# Lattice parameters a for a set of crystals with the spinel structure

SevenNet was used to compute the lattice parameters a of 11 crystals with the spinel structure with SevenNet-l3i5. The table collects the results. The mean atomic mass is simply worked out from the chemical formula, not from the calculations.

| crystal | a (Å) | mean atomic mass (u) |
|---|---|---|
| Ga2CdSe4 | 11.10 | 81 |
| Cr2CdSe4 | 10.88 | 76 |
| MgCr2Se4 | 10.76 | 63 |
| Li2ZnCl4 | 10.45 | 32 |
| Cd2SnO4 | 9.33 | 58 |
| MgIn2O4 | 9.06 | 45 |
| NaTi2O4 | 8.72 | 26 |
| Fe2CoO4 | 8.54 | 34 |
| LiTi2O4 | 8.47 | 24 |
| MgGa2O4 | 8.46 | 33 |
| MgAl2O4 | 8.17 | 20 |

At the top for lattice parameter a stands Ga2CdSe4, with 11.10 Å. At the bottom stands MgAl2O4, with 8.17 Å. As a rule, the lattice parameter a goes up with the mean atomic mass. It is a tendency, not a law. The tendency does not hold for MgIn2O4 and Li2ZnCl4. With 45 u against 32 u, MgIn2O4 has the higher mean atomic mass, but with 9.06 Å against 10.45 Å, its lattice parameter a is smaller. Look at MgAl2O4 8.17 Å, MgGa2O4 8.46 Å, MgIn2O4 9.06 Å. Only one element changes, down a single group, and the lattice parameter a goes up every time.